# Elastic constant C12, elastic constant C33, elastic constant C11 and mean nearest-neighbour distance in crystals of space group P6_3/mmc

Here are 14 crystals of space group P6_3/mmc, each with its elastic constant C12, elastic constant C33, elastic constant C11 and mean nearest-neighbour distance. None of these numbers is measured. They come from r2SCAN+rVV10 calculations that I ran in the unnamed code.

```
crystal  C12 (GPa)  C33 (GPa)  C11 (GPa)  mean nearest-neighbour distance (Å)
WO2          193.9         63     573.21                               2.0334
WTe2          27.1         44     139.41                               2.7226
MoB2         136.3        707     604.25                               1.9338
CrB2         127.8        723     630.80                               1.8517
InTe          17.9         30      56.26                               2.8123
WSe2          42.5         48     203.33                               2.5304
MoTe2         32.8         43     128.56                               2.7207
Ba3BPO3       39.4         61     121.17                               2.1384
GaP           97.7         18     206.06                               2.2389
WB2          155.1        715     621.93                               1.9340
BP           110.3         27     420.57                               1.8489
TaB2         128.2        666     594.80                               1.9526
VB2          105.5        627     585.56                               1.8700
InSe          23.7         35      70.06                               2.6435
```

As a rule of thumb, the mean nearest-neighbour distance and the elastic constant C11 pull in opposite directions here: where the mean nearest-neighbour distance is larger, the elastic constant C11 tends to be lower. The rule does not hold for WB2 compared with BP. Its mean nearest-neighbour distance is larger (1.9340 Å versus 1.8489 Å), but its elastic constant C11 is higher (621.93 GPa versus 420.57 GPa). Consider CrB2 1.8517 Å, MoB2 1.9338 Å, WB2 1.9340 Å. Each step swaps one element for the next one down its group, and each step brings a rise in mean nearest-neighbour distance. If I sort the table by mean nearest-neighbour distance, InTe comes out on top at 2.8123 Å and BP at the bottom at 1.8489 Å.